### Density and minimum optical phonon frequency of crystals that contain indium

Listed below are the density and minimum optical phonon frequency of 8 crystals that contain indium, as calculated with SevenNet-0 in SevenNet. The mean atomic mass is not a result of the calculations. It follows directly from the chemical formula.

```json
[
  {"crystal": "InAuSe (Cmme)", "density (g/cm³)": 6.4, "min. optical phonon at Γ (cm⁻¹)": -35, "mean atomic mass (u)": 130.25},
  {"crystal": "La4InGe4Sn (P4/m)", "density (g/cm³)": 6.7, "min. optical phonon at Γ (cm⁻¹)": 34, "mean atomic mass (u)": 107.97},
  {"crystal": "In2TeN (R-3m)", "density (g/cm³)": 7.2, "min. optical phonon at Γ (cm⁻¹)": -133, "mean atomic mass (u)": 92.81},
  {"crystal": "AlGaIn2Se6 (Cm)", "density (g/cm³)": 5.2, "min. optical phonon at Γ (cm⁻¹)": 35, "mean atomic mass (u)": 80.02},
  {"crystal": "InCuO (Pma2)", "density (g/cm³)": 6.2, "min. optical phonon at Γ (cm⁻¹)": -44, "mean atomic mass (u)": 64.79},
  {"crystal": "Sc3In2N5 (I4/mmm)", "density (g/cm³)": 6.0, "min. optical phonon at Γ (cm⁻¹)": 90, "mean atomic mass (u)": 43.45},
  {"crystal": "In2SiGeO7 (Cm)", "density (g/cm³)": 5.2, "min. optical phonon at Γ (cm⁻¹)": 94, "mean atomic mass (u)": 40.21},
  {"crystal": "ScInSi2O7 (C2)", "density (g/cm³)": 4.1, "min. optical phonon at Γ (cm⁻¹)": 119, "mean atomic mass (u)": 29.81}
]
```

The highest minimum optical phonon frequency in the table belongs to ScInSi2O7, at 119 cm⁻¹, and the lowest to In2TeN, at -133 cm⁻¹. Crystals with a higher minimum optical phonon frequency mostly have a lower density, though not every pair follows this. For La4InGe4Sn and InCuO the tendency is reversed: minimum optical phonon frequency 34 cm⁻¹ against -44 cm⁻¹, density 6.7 g/cm³ against 6.2 g/cm³, so La4InGe4Sn has the higher minimum optical phonon frequency but the higher density. Imaginary phonon frequencies are listed as negative numbers in this table. Any such entry shows that the structure is unstable as given. Calculations of this kind do not show whether all of these crystals can be made. Some of them exist only on paper.